This table covers 7 films that contain gallium. For each, the mean nearest-neighbour distance and surface energy were computed with SevenNet-0+D3(BJ). SevenNet 0.13.0 was used.

\begin{tabular}{lrrrr}
\hline
crystal & crystal structure & film & mean nearest-neighbour distance (Å) & surface energy (J/m²) \\
\hline
GaAlSb2(11-20) & P3m1 & 8.7 Å & 2.645 & 0.57 \\
GaSb(110) & zinc blende & 8.6 Å & 2.633 & 0.58 \\
Ga2In3Sb5(100) & C2 & 20.1 Å & 2.749 & 0.61 \\
AlGa4As5(11-20) & R3m & 6.0 Å & 2.428 & 0.81 \\
AlGaInP3(010) & Cm & 3.9 Å & 2.349 & 0.81 \\
Al2Ga2InP5(100) & Imm2 & 5.9 Å & 2.362 & 0.99 \\
AlGaIn2O6(11-20) & R-3 & 10.5 Å & 1.940 & 1.08 \\
\hline
\end{tabular}

On the whole, the surface energy is lower in crystals whose mean nearest-neighbour distance is larger. The trend is not without exceptions. One exception is Ga2In3Sb5(100) compared with GaAlSb2(11-20): Ga2In3Sb5(100) has the larger mean nearest-neighbour distance of the two (2.749 Å against 2.645 Å), yet its surface energy is higher (0.61 J/m² against 0.57 J/m²). The surface energy ranges from 0.57 J/m² for GaAlSb2(11-20) to 1.08 J/m² for AlGaIn2O6(11-20). Averaged over the 3 crystals that contain antimony, the surface energy is 0.59 J/m². Averaged over the others, it is 0.92 J/m².